**Calculated density, lattice parameter a and formation energy of crystals of space group P3m1**

This table gives density, lattice parameter a and formation energy for 13 crystals of space group P3m1. None of these values are measured. They come from r2SCAN+rVV10+SOC calculations carried out in the unnamed plane-wave code. The mean atomic mass in the table is not a result of the calculations. It follows directly from the formula.

```
crystal      density (g/cm³)   a (Å)  mean atomic mass (u)  formation energy (eV/atom)
TaWN2                   13.3  3.0340                    98                     -0.4873
WMoN2                   11.0  2.9107                    77                     -0.2133
AlWN2                    9.0  2.9698                    60                     -0.7689
GeBi2Sb2Te7              6.9  4.3165                   136                     -0.1336
In2GeSb2Te7              6.4  4.2681                   120                     -0.2121
Cd2TeSe                  5.7  4.4581                   108                     -0.5918
Ga3InTe4                 5.5  4.1287                   104                     -0.3974
Si2Sn3C3                 5.4  3.3295                    56                      0.5796
InGe2BiS5                5.2  3.8317                    70                     -0.4145
Ga3InSe4                 5.2  3.8154                    80                     -0.6507
Si2Ge3Sn3                5.0  4.1856                    79                      0.0942
InGe2SbS5                4.5  3.7959                    60                     -0.4063
Ga3InS4                  4.1  3.6453                    57                     -0.7868
```

The mean atomic mass and the lattice parameter a tend to go together in this table: a higher mean atomic mass usually comes with a larger lattice parameter a. TaWN2 and InGe2BiS5 go against this trend. TaWN2 has the higher mean atomic mass of the two (98 u against 70 u), yet its lattice parameter a (3.0340 Å) is smaller than that of InGe2BiS5 (3.8317 Å).

If we separate out the 3 crystals that contain tungsten, their mean lattice parameter a comes to 2.9715 Å, against 3.9775 Å for the rest. Cd2TeSe has the largest lattice parameter a in the table (4.4581 Å), and WMoN2 the smallest (2.9107 Å). The series Ga3InS4 3.6453 Å, Ga3InSe4 3.8154 Å, Ga3InTe4 4.1287 Å replaces one element by the next one down its group each time. The lattice parameter a goes up at each step.